The table below lists the Young's modulus, volume per atom, density and bulk modulus of 12 crystals that contain silicon. All values were calculated with PET-MAD-S 1.6 in UPET.

\begin{tabular}{lrrrr}
\hline
crystal & Young's modulus (GPa) & volume per atom (Å³) & density (g/cm³) & bulk modulus (GPa) \\
\hline
Si5Ge2Pb5 (Pmm2) & 57.22 & 28.8 & 6.35 & 53 \\
Si5Ge7 (Pm) & 114.06 & 21.6 & 4.15 & 74 \\
Si14GeSn (Amm2) & 125.74 & 21.1 & 2.87 & 82 \\
BaZn2Si2 (Imm2) & 89.25 & 20.4 & 5.28 & 59 \\
Pt2SiPb (Pmc2\_1) & 87.54 & 19.7 & 13.19 & 117 \\
ZrTiSiGe (P2\_1/m) & 188.40 & 16.8 & 5.91 & 126 \\
Zr3V2Ru3Si (P-6) & 126.44 & 16.5 & 7.90 & 169 \\
ZrPtSi (Pnma) & 209.90 & 16.4 & 10.62 & 165 \\
TiNbSi4 (F222) & 293.78 & 14.2 & 4.93 & 147 \\
Ti2V2Si3Ge (Pm) & 219.91 & 14.2 & 5.20 & 150 \\
W3Si5Ge (Cm) & 391.02 & 13.6 & 10.36 & 197 \\
Ru2SiGe (P-3m1) & 300.91 & 13.0 & 9.67 & 214 \\
\hline
\end{tabular}

The bulk modulus is highest for Ru2SiGe (214 GPa) and lowest for Si5Ge2Pb5 (53 GPa). Crystals with a higher bulk modulus mostly have a smaller volume per atom, though this is a tendency and not a strict rule. The trend does not hold for Zr3V2Ru3Si and TiNbSi4. The bulk modulus is 169 GPa for Zr3V2Ru3Si and 147 GPa for TiNbSi4, while the volume per atom is 16.5 Å³ and 14.2 Å³ respectively, so the volume per atom of Zr3V2Ru3Si is larger.